### Calculated values of longitudinal speed of sound and transverse speed of sound for crystals that contain scandium

The following table collects the calculated longitudinal speed of sound and transverse speed of sound of 15 crystals that contain scandium. The calculations were carried out in the unnamed plane-wave code at the PBEsol level.

```
crystal	longitudinal speed of sound (km/s)	transverse speed of sound (km/s)
ScAgSe2 (I-42d)	3.6	1.172
Sc2TeSe (R-3m)	4.8	2.580
ScInCdO4 (R3m)	5.8	2.495
Sc2TaNbRu4 (P4/nmm)	5.9	3.193
ScNi2 (cubic Laves)	6.1	3.235
Sc2InCu3O6 (C2/m)	6.1	2.784
CuScO2 (R-3m)	6.7	3.183
YScInN3 (P3m1)	7.2	4.071
YScV2O8 (I-4)	7.2	3.482
YSc2In2N5 (P1)	7.2	4.113
ScP (rock salt)	7.4	4.363
ScZnAlO4 (R3m)	7.9	3.984
Sc3InN4 (Pmmm)	8.4	4.989
Sc4AlN5 (C2/m)	10.0	6.074
Sc3AlN4 (R-3m)	10.0	6.037
```

A mean longitudinal speed of sound of 9.3 km/s is found for the 3 crystals that contain aluminium, and one of 6.4 km/s for the rest. Crystals with a higher transverse speed of sound tend to have a higher longitudinal speed of sound as well. A counterexample is provided by YSc2In2N5 and ScZnAlO4. The transverse speed of sound is 4.113 km/s for YSc2In2N5 and 3.984 km/s for ScZnAlO4, so that of YSc2In2N5 is higher. The longitudinal speed of sound is 7.2 km/s for YSc2In2N5 and 7.9 km/s for ScZnAlO4, so that of YSc2In2N5 is lower.